### Films with (110) faces: calculated work function and maximum atomic spin moment

Calculated values of work function and maximum atomic spin moment are reported here for 13 films with (110) faces. They were obtained with SIESTA 5.4.2 at the PBE level.

| crystal | crystal structure | film | work function (eV) | max. spin moment of an atom (μB) |
|---|---|---|---|---|
| FeRh(110) | – | 11 Å, Fe at the surface | 4.56 | 3.323 |
| Co(110) | fcc | 13.7 Å | 3.92 | 1.885 |
| ZrMnInAu(110) | P4mm | 4.9 Å | 3.94 | 3.604 |
| HfCoSi(110) | half-Heusler | 10.2 Å | 3.51 | 0.000 |
| Fe4Ni(110) | I4/m | 13.5 Å | 3.56 | 3.146 |
| FeCo2Ni2(110) | I4/mmm | 5.3 Å | 4.26 | 2.980 |
| Al2CoRh(110) | P4/mmm | 6.2 Å | 4.62 | 0.280 |
| BeFeNi2(110) | P4/mmm | 7.2 Å | 4.58 | 3.057 |
| Fe2Ni(110) | I4/mmm | 7.0 Å | 4.09 | 2.959 |
| Fe2CoPd(110) | P4/mmm | 7.8 Å | 4.31 | 3.127 |
| MnGa(110) | P4/mmm | 15.3 Å | 4.34 | 3.350 |
| Fe(110) | bcc | 4.0 Å | 4.56 | 2.682 |
| NbMnN(110) | I4_1md | 4.5 Å | 3.12 | 2.324 |

The maximum atomic spin moment ranges from 0.000 μB for HfCoSi(110) to 3.604 μB for ZrMnInAu(110). For the crystals considered here, knowing the maximum atomic spin moment gives little indication of the work function. A similar maximum atomic spin moment does not imply a similar work function: Fe4Ni(110) and Fe2CoPd(110) have a maximum atomic spin moment of 3.146 μB and 3.127 μB respectively, whereas their work functions are 3.56 eV and 4.31 eV.